**Oxygen interstitials and their maximum shift of a host atom and density of states near the Fermi level**

The table below lists maximum shift of a host atom and density of states near the Fermi level for 11 oxygen interstitials. All values were calculated with PBEsol in GPAW.

```
crystal	crystal structure	defect	max. shift of a host atom (Å)	DOS within 0.4 eV of the Fermi level (states/eV per atom)
CuO	P4_2/mmc	O interstitial, cell of 33 atoms	0.68	0.515
Al6Fe	Cmcm	O interstitial, cell of 29 atoms	0.44	0.358
Ge	diamond	O interstitial, cell of 33 atoms	0.43	0.031
Si2Ge3C	P3m1	O interstitial, cell of 25 atoms	0.42	0.118
Ge2PbC3	P3m1	O interstitial, cell of 25 atoms	0.40	0.111
NaAlSi	P4/nmm	O interstitial, cell of 25 atoms	0.33	0.167
MoN	P6_3mc	O interstitial, cell of 33 atoms	0.33	0.422
WSi2	I4/mmm	O interstitial, cell of 28 atoms	0.25	0.187
Rh3Si2	P-3m1	O interstitial, cell of 31 atoms	0.23	0.332
ZrTaB4	P6/mmm	O interstitial, cell of 25 atoms	0.22	0.209
Al5Cu	P-3m1	O interstitial, cell of 25 atoms	0.18	0.342
```

The O interstitial in CuO has the highest density of states near the Fermi level in the table, at 0.515 states/eV per atom. The O interstitial in Ge has the lowest, at 0.031 states/eV per atom. Maximum shift of a host atom and density of states near the Fermi level don't seem to be related here in any clear way.